The table below lists the minimum direct gaps of 6 crystals of space group P-4m2, as I calculated them with PBEsol+D3(BJ) in GPAW 26.7.0. The structures used here were relaxed beforehand with r2SCAN. The column with the mean atomic mass is taken from the formula, not from the calculations.

```
crystal  minimum direct gap (eV)  mean atomic mass (u)
AlAgTe2                    0.531                    98
AlAgSe2                    0.688                    73
AlAgS2                     1.438                    50
GaAlN2                     2.882                    31
Si3SnO8                    3.658                    28
Si3GeO8                    4.925                    24
```

In this table the largest minimum direct gap belongs to Si3GeO8, with 4.925 eV, and the smallest minimum direct gap to AlAgTe2, with 0.531 eV. The order by mean atomic mass is the order by minimum direct gap turned around, without exception.

For the crystals that contain silver, 3 in all, the minimum direct gap averages 0.886 eV, while the others average 3.822 eV. Down the group, each replacement lowers the minimum direct gap: AlAgS2 1.438 eV, AlAgSe2 0.688 eV, AlAgTe2 0.531 eV.